This brief covers 9 point defects in crystals that contain sulfur. For each, it gives substitution energy, distance to the site's neighbours, maximum gap near the Fermi level and change in volume per atom. The values come from PBEsol calculations run in Quantum ESPRESSO.

```
crystal,crystal structure,defect,substitution energy (eV),mean distance to neighbours (Å),max. gap near the Fermi level (eV),change in volume (%)
Be3CdSe3S,R3m,"N-doped, cell of 32 atoms",1.9,1.66,2.3,-3.27
AlAgS2,I-42d,"Co-doped, cell of 32 atoms",1.2,2.28,0.4,-2.07
MnS,R-3m,"Cl-doped, cell of 28 atoms",0.3,2.74,0.6,-0.33
Tl3AsS3,R3m,"Si-doped, cell of 28 atoms",-0.2,2.05,0.7,-0.18
ZnHgS2,P3m1,"Cd-doped, cell of 36 atoms",-0.9,2.49,0.4,-0.12
NaCrS2,R-3m,"Cl-doped, −3% biaxial strain in the (0001) plane, cell of 28 atoms",0.3,2.51,0.5,-0.09
Zr2SN2,P6_3/mmc,"As-doped, cell of 30 atoms",2.8,3.00,0.4,1.07
Pb3SeS2,I4/mmm,"I-doped, cell of 30 atoms",0.5,3.26,0.2,2.50
SnS2,I4_1/amd,"Ca-doped, cell of 24 atoms",-0.5,2.80,0.9,3.44
```

Sorting by distance to the site's neighbours roughly sorts by change in volume per atom too. The crystals with a larger distance to the site's neighbours mostly show a larger change in volume per atom. Compare Cl-doped MnS with Cd-doped ZnHgS2. The distance to the site's neighbours of Cl-doped MnS is larger, at 2.74 Å against 2.49 Å. The change in volume per atom of Cl-doped MnS is smaller, at -0.33 % against -0.12 %. This breaks the trend. I-doped Pb3SeS2 has the largest distance to the site's neighbours in the table: 3.26 Å. N-doped Be3CdSe3S has the smallest: 1.66 Å.

The defects are neutral. Their energies refer to atoms exchanged with the pure elements.